For 10 crystals of space group Pm-3m, the minimum direct gap and mean nearest-neighbour distance were calculated with LDA in SIESTA 5.4.2. The results are listed in the table below. The mean atomic mass follows from the formula of each crystal and therefore does not depend on the calculations.

\begin{tabular}{lrrr}
\hline
crystal & minimum direct gap (eV) & mean atomic mass (u) & mean nearest-neighbour distance (Å) \\
\hline
Mg3ZnO4 & 3.64 & 25 & 2.0961 \\
Mg3H3N & 3.46 & 13 & 2.0907 \\
Mg3CdO4 & 3.20 & 31 & 2.1819 \\
Mg3PH3 & 2.37 & 15 & 2.3815 \\
Sr3CaSe4 & 2.14 & 77 & 3.0374 \\
Mg3AsH3 & 2.10 & 22 & 2.4359 \\
Sr4Te3Se & 1.79 & 102 & 3.2178 \\
Ba3SrTe4 & 1.76 & 126 & 3.3998 \\
Ca4Te3Se & 1.47 & 78 & 3.0606 \\
ScIn3N4 & 0.87 & 56 & 2.2921 \\
\hline
\end{tabular}

There is a general tendency for the minimum direct gap to be smaller where the mean nearest-neighbour distance is larger. Sr3CaSe4 and ScIn3N4 run against this tendency. Although the mean nearest-neighbour distance of Sr3CaSe4 is larger, 3.0374 Å as against 2.2921 Å, its minimum direct gap (2.14 eV) is larger than that of ScIn3N4 (0.87 eV).

Of the crystals in the table, 5 contain magnesium. Their mean minimum direct gap is 2.95 eV, against 1.61 eV for the remaining crystals. No crystal in the table exceeds the minimum direct gap of Mg3ZnO4, which is 3.64 eV, and none falls below that of ScIn3N4, which is 0.87 eV.